## Computed volume per atom and density for crystals that contain tellurium

The following table contains the volume per atom and density of 9 crystals that contain tellurium. These values were obtained by calculation with rev-vdW-DF2, run in VASP 6.6.1. The mean atomic mass given in the table was not a result of the calculations but followed from the chemical formula.

```
crystal,structure,volume per atom (Å³),density (g/cm³),mean atomic mass (u)
BiSb5Te7Se2,Cm,32.0,6.47,124.59
Mo4Te7S,P3m1,24.3,7.46,109.09
MoSnTe4,P2/m,28.7,6.99,120.84
TeI,Aea2,37.4,5.66,127.25
TaSnTe2S2,P-6m2,24.5,7.00,103.16
ZnPbTe2,P3m1,36.5,6.00,131.94
Y2Ge2Te5,P-3m1,30.9,5.74,106.79
InGeTe3,P-31m,31.9,5.93,114.05
InTe,R3m,36.1,5.58,121.21
```

- The highest density in the table was that of Mo4Te7S (7.46 g/cm³), and the lowest was that of InTe (5.58 g/cm³).
- The volume per atom and the density generally moved in opposite directions: a larger volume per atom mostly went with a lower density.
- This tendency did not hold for BiSb5Te7Se2 and Y2Ge2Te5. Although BiSb5Te7Se2 had the larger volume per atom (32.0 Å³ against 30.9 Å³), its density of 6.47 g/cm³ was higher than the 5.74 g/cm³ of Y2Ge2Te5.
- The larger volume per atom of BiSb5Te7Se2 did not make it less dense than Y2Ge2Te5, because its mean atomic mass of 124.59 u exceeded the 106.79 u of Y2Ge2Te5 by enough to outweigh the extra volume.